## Crystals of space group Pm-3m: calculated densities of states near the Fermi level

The following table gives calculated densities of states near the Fermi level for 9 crystals of space group Pm-3m. The calculations used WC and were carried out in Elk. The structures used here were first relaxed with PBEsol. The tabulated values were then calculated on those fixed structures. Note for newcomers: the mean atomic mass column comes from the chemical formula, not from the calculations.

```
crystal,mean atomic mass (u),DOS within 0.2 eV of the Fermi level (states/eV per atom)
La3InN,109.11,0.52
Si,28.09,0.42
ZrHf3C4,84.34,0.13
Hf3TiC4,78.92,0.14
Bi,208.98,0.55
Ta4N,147.56,0.68
LaB6,29.11,0.13
Hf3NbC4,84.55,0.20
Hf3TaC4,95.56,0.18
```

The table shows a positive tendency between mean atomic mass and density of states near the Fermi level. A higher mean atomic mass mostly comes with a higher density of states near the Fermi level. A counterexample: ZrHf3C4 (mean atomic mass 84.34 u, density of states near the Fermi level 0.13 states/eV per atom) and Si (mean atomic mass 28.09 u, density of states near the Fermi level 0.42 states/eV per atom). The mean atomic mass of ZrHf3C4 is higher, yet its density of states near the Fermi level is lower. For the 4 crystals that contain carbon, the mean density of states near the Fermi level comes to 0.16 states/eV per atom. For all others it comes to 0.46 states/eV per atom.